Results for point defects in crystals that contain oxygen: distance to the site's neighbours, change in volume per atom, substitution energy and maximum gap near the Fermi level

The following table gives the distance to the site's neighbours, change in volume per atom, substitution energy and maximum gap near the Fermi level of 10 point defects in crystals that contain oxygen. Every value in it was calculated with PBEsol in VASP.

| crystal | crystal structure | defect | mean distance to neighbours (Å) | change in volume (%) | substitution energy (eV) | max. gap near the Fermi level (eV) |
|---|---|---|---|---|---|---|
| HfSn3O8 | Pmmm | Ga-doped, cell of 24 atoms | 2.0133 | −1.4 | 1.8 | 1.752 |
| ScGaIn2O6 | R3 | Al-doped, cell of 40 atoms | 1.9596 | −0.8 | −2.8 | 2.468 |
| BaSrTi2O6 | P4mm | F-doped, cell of 30 atoms | 2.1446 | 0.2 | −0.6 | 1.868 |
| Al2O3 | C2/m | Si-doped, cell of 30 atoms | 1.8458 | 1.0 | 4.3 | 4.107 |
| ZrTiO4 | C2/m | Nb-doped, cell of 36 atoms | 1.9848 | 1.1 | 1.5 | 2.846 |
| Mg5ZnO6 | Cmmm | Au-doped, cell of 48 atoms | 2.2759 | 2.2 | 7.8 | 1.144 |
| Mg4ZnO5 | Immm | In-doped, cell of 50 atoms | 2.2078 | 2.7 | 2.3 | 2.872 |
| SrTiO3 | I4/mcm | Lu-doped, cell of 40 atoms | 2.1167 | 3.1 | 2.5 | 2.284 |
| MgZn5O6 | P31m | Cl-doped, cell of 36 atoms | 2.3968 | 3.8 | 2.3 | 1.117 |
| Si3SnO8 | Cmmm | As-doped, cell of 48 atoms | 2.2156 | 5.2 | 8.8 | 1.476 |

At one end of the range in maximum gap near the Fermi level stands Si-doped Al2O3 with 4.107 eV, at the other Cl-doped MgZn5O6 with 1.117 eV. As a rough rule, the larger the maximum gap near the Fermi level, the smaller the distance to the site's neighbours, with some exceptions. Not every pair fits. For In-doped Mg4ZnO5 and Ga-doped HfSn3O8 the maximum gap near the Fermi level is 2.872 eV and 1.752 eV, the distance to the site's neighbours 2.2078 Å and 2.0133 Å, so In-doped Mg4ZnO5 has the larger distance to the site's neighbours in spite of its larger maximum gap near the Fermi level.

Every defect considered is neutral, and I measure its energy against the pure elements as the source and sink of atoms.